# A table of crystals that contain tin with their elastic constant C13, elastic constant C12 and mean nearest-neighbour distance

The table lists 16 crystals that contain tin with their elastic constant C13, elastic constant C12 and mean nearest-neighbour distance. All values were calculated with PET-OMAD-S in UPET.

```
crystal,structure,C13 (GPa),C12 (GPa),mean nearest-neighbour distance (Å)
MgSn2Br6,P-31m,27.8,25,2.7495
SiSn3Pb6,R3m,24.6,26,2.8473
MgSnAs2,I-42d,40.4,40,2.6164
SiSn,wurtzite,33.2,41,2.5910
Zn3SnTe4,P4/mmm,31.0,49,2.8260
Si5Sn,P3m1,42.7,49,2.3852
CaLiSn,P6_3/mmc,2.2,51,3.0861
Ga4GeSn3,I-42m,38.7,51,2.6950
Si14GeSn,P-42m,60.2,60,2.3737
SnO2,I4_1/amd,113.8,72,2.0624
Si4Ge2SnC3,P3m1,69.8,73,2.0095
Si3SnPbC3,P3m1,16.2,79,2.0397
Si3Sn2C,I-4m2,70.0,82,2.2902
TiSnN2,R-3m,86.6,87,2.2082
Sn3N4,P6_3/m,68.7,108,2.0307
Hf3Sn3N8,P-6,86.8,117,2.0285
```

Crystals with a higher elastic constant C12 tend to have a smaller mean nearest-neighbour distance. The rule is not strict. Compare CaLiSn and MgSnAs2. CaLiSn has the higher elastic constant C12, 51 GPa against 40 GPa. But its mean nearest-neighbour distance, 3.0861 Å, is larger than the 2.6164 Å of MgSnAs2. Hf3Sn3N8 has the highest elastic constant C12 in the table, at 117 GPa. MgSn2Br6 has the lowest elastic constant C12, at 25 GPa. The mean elastic constant C12 is 104 GPa for the 3 crystals that contain nitrogen, and 54 GPa for the rest.